Below are 9 crystals that contain strontium. For each, mean nearest-neighbour distance, band gap, density and formation energy were calculated with LDA, using GPAW 26.7.0.

| crystal | structure | mean nearest-neighbour distance (Å) | band gap (eV) | density (g/cm³) | formation energy (eV/atom) |
|---|---|---|---|---|---|
| SrAg2Si2 | I4/mmm | 2.607 | 0.0 | 6.28 | −0.38 |
| SrHfGa10Co2 | Pmmm | 2.533 | 0.0 | 7.95 | −0.38 |
| SrCu2Si2 | I4/mmm | 2.539 | 0.0 | 5.48 | −0.42 |
| SrCaFe4As4 | Cmmm | 2.441 | 0.0 | 6.74 | −0.66 |
| SrCa3Zn2N4 | Amm2 | 2.028 | 0.7 | 4.13 | −0.91 |
| BaSrPb2O6 | P4/mmm | 2.267 | 0.0 | 8.23 | −1.98 |
| Sr2NbAlO6 | Fm-3m | 2.063 | 3.1 | 5.71 | −3.43 |
| Sr2ScTaO6 | P4/mmm | 2.106 | 1.3 | 6.47 | −3.52 |
| SrLaTiAlO6 | F-43m | 2.044 | 2.9 | 6.01 | −3.61 |

The crystals that contain oxygen number 4. Their formation energy is −3.13 eV/atom on average, against −0.55 eV/atom for the others. Sorted by band gap, the crystals show a mostly falling formation energy. A crystal with a larger band gap usually has a lower formation energy. Compare SrCa3Zn2N4 and BaSrPb2O6. For SrCa3Zn2N4, the band gap is 0.7 eV, for BaSrPb2O6 it is 0.0 eV. So the band gap of SrCa3Zn2N4 is larger. But the formation energy of SrCa3Zn2N4, −0.91 eV/atom, is higher than that of BaSrPb2O6, −1.98 eV/atom. Some of these crystals exist only on paper. Calculations of this kind cannot tell which ones can be made.